## Table of entropy at 298 K, Poisson's ratio and lattice thermal conductivity at 300 K for crystals of space group R-3m that contain oxygen

We use Quantum ESPRESSO to calculate, with PBEsol, the entropy at 298 K, Poisson's ratio and lattice thermal conductivity at 300 K of 8 crystals of space group R-3m that contain oxygen. The table collects the results.

| crystal | entropy at 298 K (J/(K·mol of atoms)) | Poisson's ratio | lattice thermal conductivity at 300 K (W/(m K)) |
|---|---|---|---|
| NaRhO2 | 17.78 | 0.27 | 36.69 |
| MgZnO2 | 18.63 | 0.29 | 10.43 |
| CuScO2 | 22.00 | 0.36 | 14.16 |
| NaTlO2 | 26.67 | 0.29 | 5.19 |
| LaCuO2 | 27.51 | 0.39 | 13.60 |
| KTlO2 | 28.51 | 0.32 | 4.52 |
| RbTlO2 | 31.39 | 0.34 | 3.92 |
| RbLaO2 | 31.51 | 0.28 | 4.49 |

- The Poisson's ratio is highest for LaCuO2 and lowest for NaRhO2: 0.39 against 0.27.
- Here the Poisson's ratio gives no clear guide to the entropy at 298 K.
- Going down the group in NaTlO2 0.29, KTlO2 0.32, RbTlO2 0.34, the Poisson's ratio increases every time.